## Poisson's ratio, volume per atom and elastic constant C11 of crystals of space group P3m1

Below are Poisson's ratio, volume per atom and elastic constant C11 of 10 crystals of space group P3m1. All values were calculated with GFN1-xTB in tblite 0.8.0.

| crystal | Poisson's ratio | volume per atom (Å³) | C11 (GPa) |
|---|---|---|---|
| Al3Ga3SbAs5 | 0.330 | 23.574 | 95 |
| Ga2InAs3 | 0.325 | 24.546 | 92 |
| Al6As5P | 0.312 | 21.588 | 115 |
| Al3As2P | 0.303 | 21.514 | 118 |
| SiGe2 | 0.286 | 23.468 | 127 |
| Ga3AlAs4 | 0.276 | 23.414 | 99 |
| Al2Ga6As7P | 0.275 | 23.221 | 102 |
| AlGa5As6 | 0.261 | 23.675 | 84 |
| W2Mo2TeS7 | 0.261 | 17.397 | 190 |
| Si4SnC5 | 0.247 | 11.645 | 400 |

Ga2InAs3 has the largest volume per atom in the table, 24.546 Å³, and Si4SnC5 the smallest, 11.645 Å³. A lower elastic constant C11 is mostly found in crystals whose volume per atom is larger. SiGe2 does not fit this trend. Its volume per atom is larger than that of Al6As5P (23.468 Å³ against 21.588 Å³), yet its elastic constant C11 is higher (127 GPa against 115 GPa). Mean volume per atom: 23.076 Å³ for the 7 crystals that contain arsenic, 17.503 Å³ for the rest.